## Overview of Grüneisen parameter, linear thermal expansion coefficient at 300 K, heat capacity at 300 K and maximum zone-centre phonon frequency without LO shift in crystals of the CsCl type

The table lists the Grüneisen parameter, linear thermal expansion coefficient at 300 K, heat capacity at 300 K and maximum zone-centre phonon frequency without LO shift of 7 crystals of the CsCl type, calculated with PBE in VASP 6.6.1.

\begin{tabular}{lrrrr}
\hline
crystal & Grüneisen parameter at 300 K & linear thermal expansion at 300 K (×10⁻⁶/K) & isobaric heat capacity at 300 K (J/(K·mol of atoms)) & max. phonon at Γ, no LO shift (cm⁻¹) \\
\hline
LiPb & 1.614 & 29.17 & 24.86 & 241 \\
MgAg & 2.013 & 22.51 & 24.96 & 195 \\
ScAg & 1.770 & 14.74 & 25.38 & 158 \\
GaCo & 2.161 & 13.37 & 24.36 & 229 \\
AlNi & 1.967 & 12.83 & 23.24 & 290 \\
AlCo & 1.696 & 9.88 & 22.25 & 327 \\
NbW & 1.733 & 5.77 & 24.17 & 228 \\
\hline
\end{tabular}

At 327 cm⁻¹, the maximum zone-centre phonon frequency without LO shift of AlCo is the highest in the set. The maximum zone-centre phonon frequency without LO shift of ScAg, 158 cm⁻¹, is the lowest. The maximum zone-centre phonon frequency without LO shift mostly decreases as the heat capacity at 300 K increases, with some exceptions. One exception is LiPb compared with NbW. Its heat capacity at 300 K of 24.86 J/(K·mol of atoms) exceeds the 24.17 J/(K·mol of atoms) of NbW, while its maximum zone-centre phonon frequency without LO shift of 241 cm⁻¹ is higher than the 228 cm⁻¹ of NbW.